## Isotopically pure lattice thermal conductivity at 300 K and Grüneisen parameter in a set of crystals of two elements

Here we look at 6 crystals of two elements. Their isotopically pure lattice thermal conductivity at 300 K and Grüneisen parameter were calculated with PET-OMAD-S, using UPET 0.3.1, and are given in the table.

| crystal | structure | lattice thermal conductivity at 300 K, single isotopes (W/(m K)) | Grüneisen parameter at 300 K |
|---|---|---|---|
| Be2C | antifluorite | 107.4 | 1.3 |
| SrS | rock salt | 10.3 | 1.5 |
| AlN | R3m | 216.4 | 0.8 |
| FeS2 | Pnnm | 69.5 | 1.4 |
| Ga2Ru | Fddd | 6.5 | 2.0 |
| MgTe2 | Pa-3 | 3.3 | 1.4 |

The largest Grüneisen parameter we found belongs to Ga2Ru, at 2.0. The smallest belongs to AlN, at 0.8. Crystals with a higher isotopically pure lattice thermal conductivity at 300 K mostly have a smaller Grüneisen parameter. This does not hold for SrS and MgTe2, though: the isotopically pure lattice thermal conductivity at 300 K of SrS is higher (10.3 W/(m K) compared with 3.3 W/(m K)), yet its Grüneisen parameter is larger than that of MgTe2 (1.5 compared with 1.4).